## Band gaps of crystals of space group Pm

For 9 crystals of space group Pm, the band gaps were calculated with HSE06 using VASP, and the results are given below. The crystal structures had been relaxed with rev-vdW-DF2 before these calculations. The column for mean atomic mass was derived from the chemical formula, not calculated.

| crystal | mean atomic mass (u) | band gap (eV) |
|---|---|---|
| W2Mo2Te7Se | 127.65 | 1.157 |
| Mo4Te6SeS | 105.04 | 0.862 |
| Cd4Te2SeS | 101.98 | 0.000 |
| SnPb3O4 | 100.54 | 2.436 |
| Sn4TeSe2S | 99.06 | 0.832 |
| Ge3SnSe4 | 81.56 | 1.089 |
| Mn2TeSeS2 | 63.43 | 0.000 |
| MoSn3S8 | 59.05 | 0.000 |
| WMoO6 | 46.97 | 2.556 |

No clear relation between band gap and mean atomic mass was seen in this table. Of the entries, 5 contain sulfur. Their mean band gap was 0.339 eV, compared with 1.809 eV for the others.